## Calculated band gaps for crystals that contain potassium

Calculated band gaps for 6 crystals that contain potassium are tabulated here. Method: vdW-DF2, program: SIESTA 5.4.2. Before these runs, all structures were relaxed using PBEsol. The atomic mass column is taken from the formula and was not calculated.

```
crystal         mean atomic mass (u)  band gap (eV)
KLi4TaO5 (P-1)                    30           4.58
KInO2 (R-3m)                      46           2.29
KCrO2 (C2/m)                      31           1.80
KVTe2 (R3m)                       86           0.00
KVSe2 (R3m)                       62           0.00
KVS2 (R3m)                        39           0.00
```

As a rule, though not without exceptions, a crystal with a higher mean atomic mass has a smaller band gap. Not every pair follows this. For KInO2 the mean atomic mass is 46 u, for KCrO2 it is 31 u, yet the band gap of KInO2, at 2.29 eV, is larger than the 1.80 eV of KCrO2. Averaged over the 3 crystals that contain vanadium, the band gap is 0.00 eV, against 2.89 eV for the remaining ones.